Calculated values: band gap, mean nearest-neighbour distance, effective electron mass and effective hole mass of crystals of four elements

The table lists band gap, mean nearest-neighbour distance, effective electron mass and effective hole mass for 11 crystals of four elements. All values were calculated with PBEsol in VASP.

```
crystal     structure  band gap (eV)  mean nearest-neighbour distance (Å)  electron mass (mₑ)  hole mass (mₑ)
ScV2GaO8          P-1            1.9                                1.809               2.361            2.47
Sc2Si3N4O3    P-42_1m            2.4                                1.756               1.024            1.86
Si2AsP3O14         P1            3.8                                1.581               0.729            2.40
MgScTe2I        I-4m2            0.8                                2.822               0.640            0.92
Lu2VAsS8        I-4m2            0.7                                2.259               0.637            1.13
Mg4HfGeO8        P3m1            3.4                                1.901               0.415            3.07
Hf2SnPb3O9       P3m1            3.0                                2.115               0.347            0.87
Ca2Zn2S3O        Pmm2            1.6                                2.407               0.267            0.45
CaZn2CdO4        Amm2            0.8                                2.028               0.199            0.59
MgCd3TeSe3       P3m1            0.6                                2.637               0.079            0.30
Zn6Te2Se3S         P1            0.4                                2.460               0.069            0.41
```

The effective electron mass is largest for ScV2GaO8 (2.361 mₑ) and smallest for Zn6Te2Se3S (0.069 mₑ). A larger effective hole mass goes with a larger effective electron mass in most cases here.

Not every pair fits. For Mg4HfGeO8 the effective hole mass is 3.07 mₑ, for Sc2Si3N4O3 it is 1.86 mₑ, so Mg4HfGeO8 has the larger effective hole mass. Its effective electron mass, 0.415 mₑ, is still smaller than that of Sc2Si3N4O3, 1.024 mₑ. The mean effective electron mass is 1.342 mₑ for the 3 crystals that contain scandium and 0.343 mₑ for the rest.